The table lists the electron affinity, ionisation energy and minimum direct gap of 8 films that contain zirconium, all calculated with HSE06@PBE in GPAW. Before these calculations, the crystal structures had been relaxed with LDA.

```
crystal,crystal structure,film,electron affinity (eV),ionisation energy (eV),minimum direct gap (eV)
ZrPbS3(010),Pnma,5.6 Å,3.5,6.0,2.6
ZrO2(100),P4_2/nmc,8.9 Å,1.3,6.2,4.9
CaZrO3(11-20),P3m1,5.3 Å,1.4,6.3,5.0
ZrSnS4(110),Imma,10.2 Å,4.7,6.8,2.0
ZrHfO4(100),Pmmn,3.5 Å,1.7,7.2,5.6
Li2ZrMoO6(11-20),R-3,7.6 Å,4.0,7.9,3.9
ZrSi3O8(100),Cmmm,8.9 Å,4.0,8.0,4.0
ZrSiO4(110),I4_1/amd,9.3 Å,2.6,9.1,6.5
```

The table shows a tendency for the minimum direct gap to decrease as the electron affinity increases. ZrSiO4(110) and ZrO2(100) run against this trend: ZrSiO4(110) has the larger electron affinity (2.6 eV against 1.3 eV), yet its minimum direct gap is larger, 6.5 eV against 4.9 eV. ZrO2(100) has the smallest electron affinity of the set and ZrSnS4(110) the largest, with 1.3 eV and 4.7 eV.